Crystals that contain iron and their elastic constant C11, longitudinal speed of sound, elastic constant C12 and shear modulus

The table lists the elastic constant C11, longitudinal speed of sound, elastic constant C12 and shear modulus of 9 crystals that contain iron. We calculate all values with PET-OMat-S in UPET.

| crystal | C11 (GPa) | longitudinal speed of sound (km/s) | C12 (GPa) | shear modulus (GPa) |
|---|---|---|---|---|
| TlFeAg2S4 (I-4) | 63.5 | 3.6 | 45.6 | 14 |
| MnFeSb (P-62m) | 123.3 | 3.9 | 98.0 | 19 |
| Fe4N (Pm-3m) | 196.3 | 4.8 | 90.2 | 34 |
| CeDyFe2Si2 (P4mm) | 188.6 | 4.6 | 68.4 | 46 |
| LaFe3Sn2 (P6/mmm) | 150.2 | 4.2 | 59.8 | 48 |
| Fe6Co6NiPt (P4mm) | 209.9 | 5.2 | 152.1 | 63 |
| Hf3NbFe8 (P3m1) | 189.9 | 4.2 | 56.9 | 63 |
| FeNiGe2 (P6/mmm) | 233.7 | 5.4 | 111.1 | 67 |
| FeNi6Pt (Fm-3m) | 262.4 | 5.4 | 146.1 | 93 |

Crystals with a higher elastic constant C11 tend to have a higher longitudinal speed of sound as well. The trend breaks for Hf3NbFe8 and CeDyFe2Si2. Although the elastic constant C11 of Hf3NbFe8 is higher (189.9 GPa, compared with 188.6 GPa for CeDyFe2Si2), the longitudinal speed of sound of Hf3NbFe8 is lower (4.2 km/s, compared with 4.6 km/s). For the longitudinal speed of sound, we find a mean of 5.3 km/s among the 3 crystals that contain nickel and a mean of 4.2 km/s among the others.